The table below lists the substitution energy and change in volume per atom of 8 bromine-doped crystals, as calculated with r2SCAN in the unnamed code.

| crystal | crystal structure | defect | substitution energy (eV) | change in volume (%) |
|---|---|---|---|---|
| Hg2SeS | P3m1 | Br-doped, cell of 32 atoms | -0.267 | 2.638 |
| ZnHgS2 | P6_3mc | Br-doped, cell of 32 atoms | 0.867 | 3.306 |
| ZnS | R3m | Br-doped, cell of 30 atoms | 2.506 | 3.312 |
| Zn2SeS | Pmn2_1 | Br-doped, cell of 32 atoms | 2.229 | 3.494 |
| CuCSN | R3m | Br-doped, cell of 32 atoms | 3.364 | 4.268 |
| LiNbO3 | R3c | Br-doped, cell of 40 atoms | 5.033 | 5.777 |
| PbO2 | P4_2/mnm | Br-doped, cell of 24 atoms | 1.584 | 6.590 |
| Lu2TaNbO8 | P2 | Br-doped, cell of 24 atoms | 6.379 | 12.617 |

A higher substitution energy tends to go with a larger change in volume per atom in this table. An exception is found in Br-doped ZnS and Br-doped PbO2: Br-doped ZnS has the higher substitution energy of the two (2.506 eV against 1.584 eV), yet its change in volume per atom is smaller than that of Br-doped PbO2 (3.312 % against 6.590 %).